## Crystals of four elements: net spin moment per atom, density, mean nearest-neighbour distance and formation energy

Each row gives the net spin moment per atom, density, mean nearest-neighbour distance and formation energy of one of 7 crystals of four elements, as calculated with PBEsol in VASP.

| crystal | net moment per atom (μB) | density (g/cm³) | mean nearest-neighbour distance (Å) | formation energy (eV/atom) |
|---|---|---|---|---|
| Mn2GaCdNi4 (R-3m) | 1.040 | 8.8 | 2.4485 | -0.10 |
| LaGd2YO6 (P3m1) | 1.400 | 7.4 | 2.3180 | -3.56 |
| LaCoPdSi2 (I-4m2) | 0.238 | 7.1 | 2.5486 | -0.83 |
| Ba2Mn2Bi2O (P6_3/mmc) | 1.378 | 7.0 | 2.5543 | -0.82 |
| Ti2VWO8 (Cmm2) | 0.199 | 6.1 | 1.9380 | -2.69 |
| ScZrVMn (Pmmm) | 1.037 | 5.9 | 2.7740 | 0.20 |
| Sr2VPO6 (P4/mmm) | 0.139 | 5.4 | 1.9846 | -2.54 |

The largest mean nearest-neighbour distance in the table belongs to ScZrVMn (2.7740 Å), the smallest to Ti2VWO8 (1.9380 Å). The tendency is clear but not strict: a higher formation energy usually means a larger mean nearest-neighbour distance. An exception: Mn2GaCdNi4, with formation energy -0.10 eV/atom, has a mean nearest-neighbour distance of 2.4485 Å, while LaCoPdSi2, with formation energy -0.83 eV/atom, has 2.5486 Å. So Mn2GaCdNi4 has the higher formation energy, but its mean nearest-neighbour distance is smaller.